Work function and surface energy for a set of films that contain copper

For 8 films that contain copper, the work function and surface energy were calculated with PBEsol, using VASP. The values are given in the table below.

\begin{tabular}{lrrrr}
\hline
crystal & crystal structure & film & work function (eV) & surface energy (J/m²) \\
\hline
AlCu(11-20) & R-3m & 8.3 Å & 4.52 & 1.4 \\
SrCuPbO3(100) & Imm2 & 7.0 Å & 2.63 & 0.6 \\
Al3Cu2Ag(100) & C2 & 9.1 Å & 4.48 & 0.7 \\
Al4CuPt(100) & I422 & 9.1 Å & 4.20 & 1.5 \\
LaCuGe(11-20) & P6\_3/mmc & 6.4 Å & 3.64 & 1.4 \\
Cu5Ir(100) & C2/m & 18.8 Å & 5.07 & 1.7 \\
Al5NiCuPt2(11-20) & P3m1 & 4.0 Å & 4.52 & 1.4 \\
Ni2Cu3(001) & Immm & 6.2 Å & 4.83 & 2.0 \\
\hline
\end{tabular}

Of the crystals listed, Ni2Cu3(001) has the highest surface energy, at 2.0 J/m², and SrCuPbO3(100) the lowest, at 0.6 J/m². As a rule, the crystals with the larger work function are also those with the higher surface energy. AlCu(11-20) and Al4CuPt(100) run against this tendency. Although AlCu(11-20) has the larger work function (4.52 eV, compared with 4.20 eV for Al4CuPt(100)), its surface energy of 1.4 J/m² is lower than the 1.5 J/m² of Al4CuPt(100). The tendency is also not followed by Al3Cu2Ag(100) and LaCuGe(11-20). For Al3Cu2Ag(100), the work function (4.48 eV) is larger than for LaCuGe(11-20) (3.64 eV), but the surface energy (0.7 J/m²) is lower than for LaCuGe(11-20) (1.4 J/m²). Al3Cu2Ag(100) (work function 4.48 eV, surface energy 0.7 J/m²) and Al5NiCuPt2(11-20) (work function 4.52 eV, surface energy 1.4 J/m²) agree closely in the first property but not in the second.